### Crystals of space group P-6m2 compared by Poisson's ratio and elastic constant C33

The table lists Poisson's ratio and elastic constant C33 for 6 crystals of space group P-6m2, calculated with SevenNet-l3i5 in SevenNet 0.13.0.

```
crystal,Poisson's ratio,C33 (GPa)
Sr2NiCuAs2,0.28,81.30
Fe2SbP,0.40,191.74
WMo2C3,0.31,856.81
Sr2NiCuSb2,0.31,64.00
Sr2NiCuP2,0.29,93.13
Na2TaZnO4,0.39,52.55
```

A plot of elastic constant C33 against Poisson's ratio for these crystals would show scatter rather than a trend. If the table is split, the 3 crystals that contain nickel come to a mean Poisson's ratio of 0.29, the rest to 0.37. No steady rise or fall in Poisson's ratio appears down the group: Sr2NiCuP2 0.29, Sr2NiCuAs2 0.28, Sr2NiCuSb2 0.31. Calculations of this kind do not show whether all of these crystals can be made. Some exist only on paper.